Crystals that contain palladium: formation energy and transverse speed of sound

The formation energy and transverse speed of sound given here for 9 crystals that contain palladium are computed values. They come from LDA calculations carried out with the unnamed code. The mean atomic mass is given for reference. It is obtained from the formula, not from the calculations.

```
crystal         structure  formation energy (eV/atom)  transverse speed of sound (km/s)  mean atomic mass (u)
CoNiPd2Ge4             Pm                     -0.3973                             2.627                  77.6
PdPt3Te8              R-3                     -0.3084                             1.847                 142.7
Cr2Pd3Pt3            Fmmm                     -0.1218                             2.721                 126.1
Cu3Au4PdSn4          C2/m                     -0.1768                             1.686                 130.0
LiPd7               Fm-3m                     -0.1685                             2.364                  94.0
CePdSn       half-Heusler                     -0.7532                             2.045                 121.8
PdPt3Te5Se3            R3                     -0.2876                             1.845                 130.5
PdAsP                  Cc                     -0.3813                             2.861                  70.8
ScPdSn       half-Heusler                     -0.8799                             2.222                  90.0
```

The transverse speed of sound of PdAsP is the highest in this set, at 2.861 km/s. At the other end, Cu3Au4PdSn4 has a transverse speed of sound of 1.686 km/s. The mean atomic mass generally decreases with increasing transverse speed of sound. This holds for most, though not necessarily all, of the crystals. Cr2Pd3Pt3 and ScPdSn run against this trend. Cr2Pd3Pt3 has the higher transverse speed of sound (2.721 km/s against 2.222 km/s). Yet its mean atomic mass is higher, at 126.1 u against 90.0 u. The tendency also fails for PdPt3Te8 compared with Cu3Au4PdSn4. The transverse speed of sound is 1.847 km/s for PdPt3Te8 and 1.686 km/s for Cu3Au4PdSn4, so PdPt3Te8 has the higher transverse speed of sound. The mean atomic mass is 142.7 u for PdPt3Te8 and 130.0 u for Cu3Au4PdSn4, so that of PdPt3Te8 is higher.